Calculated longitudinal speed of sound, elastic constant C33 and elastic constant C12 of crystals of space group R-3m

The table lists the longitudinal speed of sound, elastic constant C33 and elastic constant C12 of 12 crystals of space group R-3m. All values were calculated with MACE-MPA-0 in MACE. These calculations do not show whether all of these crystals can be made. Some exist only on paper.

```
crystal     longitudinal speed of sound (km/s)  C33 (GPa)  C12 (GPa)
Zr2Hf3N5                                   6.3     392.68        172
Zr4HfO10                                   7.1     290.69        149
Ti3NbC4                                    9.8     510.32        144
AlGa2In2N5                                 6.9     414.54        142
Ni3RuSi8                                   6.4     244.40        132
Hf5Si4N                                    4.6     202.62        107
LiGa4Fe6                                   5.1     243.42         92
TaVGe2                                     4.7     151.67         89
NaLi6BiO6                                  5.7     174.55         70
Mg2ZnCdSe4                                 4.3     109.37         48
Mg6ZnSe7                                   5.1     118.91         38
Pb5SeS4                                    3.3      69.26         28
```

The table shows a link between the two properties. A higher longitudinal speed of sound mostly comes with a higher elastic constant C33. Compare Mg6ZnSe7 with Hf5Si4N. The longitudinal speed of sound is higher for Mg6ZnSe7 (5.1 km/s) than for Hf5Si4N (4.6 km/s). Still, the elastic constant C33 of Mg6ZnSe7 is lower, at 118.91 GPa against 202.62 GPa. The 3 crystals that contain selenium have a mean longitudinal speed of sound of 4.2 km/s. For the others, the mean is 6.3 km/s.